**Calculated change in volume per atom and maximum gap near the Fermi level of point defects in crystals that contain sulfur**

What follows is a table of 13 point defects in crystals that contain sulfur together with their change in volume per atom and maximum gap near the Fermi level. The values are not measured but calculated, using PBE+D3(BJ) as implemented in the unnamed plane-wave code.

| crystal | crystal structure | defect | change in volume (%) | max. gap near the Fermi level (eV) |
|---|---|---|---|---|
| Al4Se3S | P3m1 | 11.1% As | -0.012 | 0.93 |
| W2Se3S | P3m1 | Mo-doped, cell of 24 atoms | -0.055 | 0.77 |
| WSeS | P-6m2 | As-doped, cell of 24 atoms | -0.297 | 0.72 |
| SnS2 | CdI2 type | 16.7% Ga, +1.6% biaxial strain in the (0001) plane | -5.729 | 0.66 |
| WMo3Se4S4 | Cm | 16.7% V | -0.924 | 0.65 |
| Al8Se5S3 | P3m1 | Zn-doped, cell of 48 atoms | -0.709 | 0.62 |
| WMoSe2S2 | P-6m2 | As-doped, cell of 24 atoms | -0.188 | 0.62 |
| PtSnSeS3 | P3m1 | 11.1% Sb, −0.8% biaxial strain in the (0001) plane | 0.177 | 0.57 |
| MoSeS | Cm | V-doped, cell of 24 atoms | -0.836 | 0.48 |
| ZrS2 | CdI2 type | Te-doped, cell of 27 atoms | 2.577 | 0.47 |
| ZrHfSe2S2 | P3m1 | 25% In, +2.4% biaxial strain in the (0001) plane | -0.677 | 0.34 |
| W4SeS7 | P3m1 | 3.57% Cl | 0.003 | 0.27 |
| ZrHf3Se3S5 | Cm | Sc-doped, cell of 24 atoms | -1.149 | 0.23 |

No clear connection between the change in volume per atom and the maximum gap near the Fermi level can be made out in this table. Among these crystals the change in volume per atom is largest for Te-doped ZrS2, at 2.577 %, and smallest for SnS2 with 16.7% Ga, at -5.729 %.